Results for crystals that contain ruthenium: mean nearest-neighbour distance and maximum zone-centre phonon frequency without LO shift

This table gives the mean nearest-neighbour distance and maximum zone-centre phonon frequency without LO shift of 9 crystals that contain ruthenium. All values were calculated with PBE using VASP 6.6.1.

```json
[
  {"crystal": "TiTaAlRu", "structure": "P4mm", "mean nearest-neighbour distance (Å)": 2.72, "max. phonon at Γ, no LO shift (cm⁻¹)": 280.2},
  {"crystal": "RhRu3", "structure": "Pmmn", "mean nearest-neighbour distance (Å)": 2.66, "max. phonon at Γ, no LO shift (cm⁻¹)": 246.5},
  {"crystal": "TaZn2Ru", "structure": "Heusler", "mean nearest-neighbour distance (Å)": 2.67, "max. phonon at Γ, no LO shift (cm⁻¹)": 232.0},
  {"crystal": "TiTaCoRu", "structure": "P4mm", "mean nearest-neighbour distance (Å)": 2.65, "max. phonon at Γ, no LO shift (cm⁻¹)": 289.3},
  {"crystal": "IrRu", "structure": "WC type", "mean nearest-neighbour distance (Å)": 2.69, "max. phonon at Γ, no LO shift (cm⁻¹)": 216.7},
  {"crystal": "VRuSi2", "structure": "P4/mmm", "mean nearest-neighbour distance (Å)": 2.55, "max. phonon at Γ, no LO shift (cm⁻¹)": 363.8},
  {"crystal": "Ru4Si3Ge", "structure": "R3", "mean nearest-neighbour distance (Å)": 2.41, "max. phonon at Γ, no LO shift (cm⁻¹)": 424.1},
  {"crystal": "TiRu2Mo", "structure": "P4/mmm", "mean nearest-neighbour distance (Å)": 2.65, "max. phonon at Γ, no LO shift (cm⁻¹)": 276.1},
  {"crystal": "SrRuO3", "structure": "cubic perovskite", "mean nearest-neighbour distance (Å)": 2.15, "max. phonon at Γ, no LO shift (cm⁻¹)": 560.4}
]
```

Of the crystals in the table, TiTaAlRu has the largest mean nearest-neighbour distance (2.72 Å) and SrRuO3 the smallest (2.15 Å). Crystals with a larger mean nearest-neighbour distance tend to have a lower maximum zone-centre phonon frequency without LO shift, although the trend is not without exceptions. For TiTaAlRu and RhRu3, the trend is reversed: TiTaAlRu has the larger mean nearest-neighbour distance of the two (2.72 Å and 2.66 Å), but the maximum zone-centre phonon frequency without LO shift of TiTaAlRu (280.2 cm⁻¹) is higher than that of RhRu3 (246.5 cm⁻¹).